**Computed values of formation energies for crystals that contain indium**

For 7 crystals that contain indium, the formation energies given below were calculated with PBEsol, using GPAW 26.7.0. The mean atomic mass is determined by the formula and requires no calculation.

```
crystal       structure  formation energy (eV/atom)  mean atomic mass (u)
Al3InAs4             Cc                      −0.367                 61.93
CsInCl4            R-3m                      −1.322                 64.92
In5P3N2            Imm2                      −0.035                 69.50
In3Cu        Cu3Au type                       0.167                102.00
In2Ni2Ag           P3m1                      −0.088                 90.98
In4AgAu2Sn3        Amm2                      −0.024                131.72
GaIn2Sb3          P-3m1                       0.013                110.77
```

The table shows a tendency for the mean atomic mass to rise with the formation energy. Contrary to this tendency, the mean atomic mass of In3Cu (102.00 u) is lower than that of In4AgAu2Sn3 (131.72 u), even though the formation energy of In3Cu (0.167 eV/atom) is higher than that of In4AgAu2Sn3 (−0.024 eV/atom). The highest and lowest values of the formation energy are those of In3Cu (0.167 eV/atom) and CsInCl4 (−1.322 eV/atom).